### Properties of films with (11-20) faces: minimum direct gap, ionisation energy and electron affinity

Calculated values of minimum direct gap, ionisation energy and electron affinity are given below for 9 films with (11-20) faces. All calculations were performed with r2SCAN+D3(BJ) in GPAW 26.7.0. The calculations were performed on structures relaxed in advance with PBE.

```
crystal              crystal structure                     film  minimum direct gap (eV)  ionisation energy (eV)  electron affinity (eV)
Al5Ga5Sb4As6(11-20)                  –  10 Å, Sb at the surface                     0.87                     4.9                   4.212
GaIn2As3(11-20)                   P3m1                    8.6 Å                     1.17                     5.2                   4.026
GaAlAs2(11-20)                       –  10 Å, As at the surface                     1.40                     5.4                   4.290
AlGaSbAs(11-20)                   P3m1                    8.5 Å                     1.44                     5.3                   3.887
GaInAs2(11-20)                    P3m1                    8.4 Å                     1.44                     5.4                   3.935
Ga2S3(11-20)                      R-3c                    6.2 Å                     1.55                     6.5                   4.905
GaInAsP(11-20)                    P3m1                    4.1 Å                     2.20                     5.8                   3.634
Al2CS(11-20)                       R3m                    3.5 Å                     2.23                     5.0                   2.800
GaAlN2(11-20)                     P3m1                    6.3 Å                     2.64                     6.1                   3.443
```

- Crystals with a larger minimum direct gap mostly have a smaller electron affinity.
- One exception is given by Ga2S3(11-20) and GaIn2As3(11-20), with values of minimum direct gap of 1.55 eV and 1.17 eV and values of electron affinity of 4.905 eV and 4.026 eV. Here the crystal with the larger minimum direct gap, Ga2S3(11-20), has the larger electron affinity.
- The mean minimum direct gap is 1.42 eV for the 6 crystals that contain arsenic and 2.14 eV for all others.
- At the top of the range in minimum direct gap stands GaAlN2(11-20) with 2.64 eV. At the bottom stands Al5Ga5Sb4As6(11-20) with 0.87 eV.